I ran PBE calculations in VASP 6.6.1 for 14 crystals that contain tin, and the table below gives the formation energy, density and volume per atom that came out of them. The mean atomic mass follows from the formula of each crystal and is not one of the calculated results.

```
crystal             formation energy (eV/atom)  mean atomic mass (u)  density (g/cm³)  volume per atom (Å³)
PdPtSn8 (C222)                         −0.2636                125.12              8.4                24.744
TiCuSn (P6_3mc)                        −0.2216                 76.71              7.4                17.123
ZnCdSnO4 (Pmma)                        −1.4095                 51.50              6.4                13.429
GeSnSb2Te5 (Cm)                        −0.1101                119.21              5.9                33.341
Sn6Te3Se2S (C2)                        −0.3360                107.09              5.8                30.427
Na2In3Sn3 (Pmmm)                       −0.1048                 93.32              5.8                26.579
Cu2SnAsP (P4mm)                         0.0809                 70.34              5.8                20.179
Ca2HfSnO6 (P4mm)                       −2.7293                 47.34              5.7                13.867
VGe2Sn (Pmm2)                           0.4728                 78.73              5.5                23.596
Sr3Ti2SnO9 (P-3m1)                     −2.8325                 41.42              5.4                12.785
Mg2InSn (Cmmm)                         −0.1174                 70.53              4.9                23.826
SiGeSn2 (Pm)                            0.0946                 84.53              4.9                28.903
MgSnO2 (P-6m2)                         −1.5043                 43.75              4.5                15.969
Si2GeSnTe8 (P3)                         0.1924                105.69              3.4                51.056
```

No crystal in the table has a volume per atom above that of Si2GeSnTe8, which is 51.056 Å³, or below that of Sr3Ti2SnO9, which is 12.785 Å³. The volume per atom and the mean atomic mass broadly go together here, so that a larger volume per atom usually comes with a higher mean atomic mass. An example that does not follow the pattern is Si2GeSnTe8, whose volume per atom of 51.056 Å³ exceeds the 24.744 Å³ of PdPtSn8, while the mean atomic mass of Si2GeSnTe8 (105.69 u) is lower than that of PdPtSn8 (125.12 u). The 3 crystals that contain tellurium have a mean volume per atom of 38.275 Å³, while the others average 20.091 Å³.